Computed volume per atom, lattice parameter b and density of crystals of space group Cm that contain nitrogen

Calculations with PBE+D3 in SIESTA 5.4.2 were carried out for 7 crystals of space group Cm that contain nitrogen. The table lists the resulting volume per atom, lattice parameter b and density. The mean atomic mass column was taken from the formula, not from the calculations.

| crystal | volume per atom (Å³) | b (Å) | mean atomic mass (u) | density (g/cm³) |
|---|---|---|---|---|
| B2PN | 9.80 | 2.7670 | 16.65 | 2.8 |
| AlGa5N6 | 11.50 | 3.1946 | 38.30 | 5.5 |
| AlGaInN3 | 12.60 | 3.2805 | 42.26 | 5.6 |
| InAlN2 | 13.11 | 3.3306 | 42.45 | 5.4 |
| AlGaIn2N4 | 13.47 | 3.3583 | 47.80 | 5.9 |
| GaInN2 | 13.85 | 3.3910 | 53.14 | 6.4 |
| GaIn2N3 | 14.61 | 3.4519 | 56.90 | 6.5 |

Every crystal held the same position whether ordered by volume per atom or by lattice parameter b.